The band gaps given here for 8 crystals of space group R3c are calculated values, obtained with PBEsol+SOC in VASP 6.6.1. The structures used had been relaxed beforehand with PBEsol. The column of mean atomic mass is taken from the formulae and does not depend on the calculations.

| crystal | band gap (eV) | mean atomic mass (u) |
|---|---|---|
| BiFeO3 | 0.00 | 62.6 |
| TiCrO3 | 0.00 | 29.6 |
| SrZrO3 | 3.72 | 45.4 |
| CrSbO3 | 1.40 | 44.4 |
| SrTiO3 | 2.09 | 36.7 |
| CrBiO3 | 0.96 | 61.8 |
| RuSbO3 | 0.00 | 54.2 |
| AlFeO3 | 0.18 | 26.2 |

No consistent connection is found here between band gap and mean atomic mass.